### Films with (11-20) faces: minimum direct gap, electron affinity and ionisation energy

For 16 films with (11-20) faces, the minimum direct gap, electron affinity and ionisation energy were calculated with PBEsol, using SIESTA 5.4.2. The results are gathered in the table below. Before these calculations, the structures had been relaxed with another method, r2SCAN.

| crystal | crystal structure | film | minimum direct gap (eV) | electron affinity (eV) | ionisation energy (eV) |
|---|---|---|---|---|---|
| Zr2HfS6(11-20) | P-3m1 | 4.7 Å | 0.6 | 4.912 | 5.2 |
| InAlN2(11-20) | R3m | 5.0 Å | 0.6 | 4.309 | 4.8 |
| NaBiO3(11-20) | R-3 | 5.6 Å | 0.9 | 5.348 | 6.3 |
| NaSnP(11-20) | P6_3mc | 7.9 Å | 1.0 | 2.485 | 3.5 |
| Ga3AlAs4(11-20) | P3m1 | 6.0 Å | 1.0 | 4.422 | 5.4 |
| SrAlSnH(11-20) | P3m1 | 4.5 Å | 1.0 | 3.094 | 3.5 |
| Ga2PN(11-20) | P3m1 | 7.0 Å | 1.1 | 4.087 | 5.2 |
| ScInN2(11-20) | P3m1 | 5.3 Å | 1.2 | 3.263 | 4.2 |
| AlInSbP(11-20) | R3m | 8.5 Å | 1.2 | 3.883 | 5.0 |
| In3AsP2(11-20) | P3m1 | 8.4 Å | 1.3 | 3.783 | 5.0 |
| CsLuS2(11-20) | R-3m | 5.9 Å | 1.8 | 1.813 | 3.5 |
| ScInO3(11-20) | P3m1 | 10.1 Å | 1.8 | 2.502 | 4.3 |
| Tl3AsSe3(11-20) | R3m | 4.9 Å | 1.8 | 2.510 | 4.3 |
| Si2Ge3Sn(11-20) | P3m1 | 4.1 Å, H-capped | 2.1 | 2.837 | 4.9 |
| MgZnO2(11-20) | R3m | 6.5 Å | 2.3 | 3.267 | 5.4 |
| LaLuO3(11-20) | P3m1 | 7.5 Å | 3.4 | 0.878 | 4.0 |

Crystals with a larger electron affinity tend to have a smaller minimum direct gap. The tendency is not without exceptions. Compare MgZnO2(11-20) with NaSnP(11-20): the electron affinity of MgZnO2(11-20), 3.267 eV, is larger than the 2.485 eV of NaSnP(11-20), and yet the minimum direct gap of MgZnO2(11-20), 2.3 eV, is larger than that of NaSnP(11-20), 1.0 eV. On average, the minimum direct gap is 2.1 eV for the 4 crystals that contain oxygen and 1.2 eV for the rest.